This table collects formation energy and band gap for 10 crystals of space group P4mm, all obtained from r2SCAN+rVV10 calculations in the unnamed code.

```
crystal,formation energy (eV/atom),band gap (eV)
Ca2GeSnF8,-3.2206,4.1
Ba3HfTi2O9,-3.5552,2.2
ZnSnO2,-1.2826,1.8
SrSnO2,-2.1582,1.4
MgSn3O4,-1.6752,1.2
ZnCdSn2O4,-1.2632,1.2
CdSnSe2,-0.2997,0.0
Hf2Nb2CN3,-1.4780,0.0
Mn2Fe2Ni5Pt,-0.1437,0.0
Al3NiRhRu,-0.8731,0.0
```

Of all entries, Mn2Fe2Ni5Pt has the highest formation energy (-0.1437 eV/atom). The lowest belongs to Ba3HfTi2O9 (-3.5552 eV/atom). As a rule, the band gap is smaller for the crystals whose formation energy is higher. Compare ZnSnO2 and MgSn3O4. The formation energy is -1.2826 eV/atom for ZnSnO2 and -1.6752 eV/atom for MgSn3O4, and the band gap is 1.8 eV for ZnSnO2 and 1.2 eV for MgSn3O4. The crystal with the higher formation energy thus has the larger band gap, against the tendency. Calculations of this kind say nothing about whether each crystal can be made, and some of these crystals exist only on paper.